For 15 crystals that contain cobalt, the table gives the minimum optical phonon frequency, elastic constant C33 and elastic constant C12. These values come from calculations with SevenNet-0, carried out in SevenNet 0.13.0.

| crystal | structure | min. optical phonon at Γ (cm⁻¹) | C33 (GPa) | C12 (GPa) |
|---|---|---|---|---|
| CoHgPb4 | I422 | -39 | 84 | 44 |
| LaMnCoSi2 | I-4m2 | 108 | 102 | 86 |
| Fe3Co3S8 | R-3m | -124 | 176 | 96 |
| Co2Ni3Pt3 | P4mm | 59 | 170 | 151 |
| CoWSi4 | P4/mmm | 135 | 367 | 171 |
| ZrCoBC | P4/nmm | 95 | 361 | 212 |
| AlCo3Cu4 | P3m1 | 36 | 260 | 146 |
| Al4CoNiRu2 | R-3m | 100 | 299 | 162 |
| CoCu8 | I4/mmm | 124 | 170 | 101 |
| Ti2Ta2Co5Ni | P4/mmm | 50 | 214 | 188 |
| Co2Ni2SiGe | P3m1 | 93 | 291 | 227 |
| Co2NiAg | P4mm | 95 | 124 | 87 |
| Co3Ni5Ru2 | P-6m2 | 32 | 338 | 217 |
| CoNiPt4Ru2 | R-3m | 47 | 385 | 245 |
| TaCo3Rh3W | P-4m2 | 71 | 302 | 197 |

Of all the crystals listed, CoNiPt4Ru2 has the highest elastic constant C12 (245 GPa) and CoHgPb4 the lowest (44 GPa). There is a tendency here: where the elastic constant C33 is higher, the elastic constant C12 is mostly higher as well. CoWSi4 does not fit this tendency: its elastic constant C33 is higher than that of Co2Ni2SiGe (367 GPa against 291 GPa), yet its elastic constant C12 is lower (171 GPa against 227 GPa). Averaged over the 3 crystals that contain ruthenium, the elastic constant C12 comes to 208 GPa. For the remaining crystals the mean is 142 GPa.

One point about the table: negative values are the usual way of writing imaginary frequencies, and their presence means the structure is not stable in this form.